**Crystals of space group Pnma that contain oxygen: density and lattice parameter a**

For 6 crystals of space group Pnma that contain oxygen, density and lattice parameter a were calculated with PET-MAD-S 1.6+D3(BJ), using UPET. The table gives the results.

```
crystal  density (g/cm³)  a (Å)
SrHfO3               7.7  5.784
LaLuO3               8.4  5.963
LaYO3                6.1  6.060
CaSeO3               3.9  6.386
AsPO4                3.8  8.324
CO2                  1.7  8.784
```

Mostly, the density is lower in crystals whose lattice parameter a is larger. The tendency does not always hold. For LaLuO3, the lattice parameter a is larger than for SrHfO3 (5.963 Å against 5.784 Å), and still its density is higher (8.4 g/cm³ against 7.7 g/cm³). 8.784 Å for CO2 is the largest lattice parameter a listed. The smallest is 5.784 Å, for SrHfO3.